Calculated lattice parameter c and mean nearest-neighbour distance of crystals of space group P-6m2

For 8 crystals of space group P-6m2 I calculated the lattice parameter c and mean nearest-neighbour distance with r2SCAN+D3(BJ)+SOC, running the calculations in the unnamed code. The table lists the results. The mean atomic mass follows from the chemical formula alone, so it is not a computed result.

| crystal | mean atomic mass (u) | c (Å) | mean nearest-neighbour distance (Å) |
|---|---|---|---|
| AlBPN | 20.7 | 6.875 | 1.8177 |
| AlBAsN | 31.7 | 6.899 | 1.8678 |
| TiMoN2 | 43.0 | 5.395 | 2.1307 |
| AlBSbN | 43.4 | 6.609 | 1.9926 |
| ZrMoN2 | 53.8 | 5.675 | 2.1821 |
| TaNb7N8 | 59.0 | 5.563 | 2.1953 |
| HfMoN2 | 75.6 | 5.583 | 2.1842 |
| Ta7NbN8 | 92.0 | 5.605 | 2.1960 |

- I see a tendency for crystals with a larger mean nearest-neighbour distance to have a smaller lattice parameter c, with some exceptions.
- Ta7NbN8 has a larger mean nearest-neighbour distance than TiMoN2 (2.1960 Å against 2.1307 Å), yet its lattice parameter c is larger (5.605 Å against 5.395 Å).
- Replacing one element by the next one down its group does not shift the lattice parameter c consistently in one direction: TiMoN2 5.395 Å, ZrMoN2 5.675 Å, HfMoN2 5.583 Å.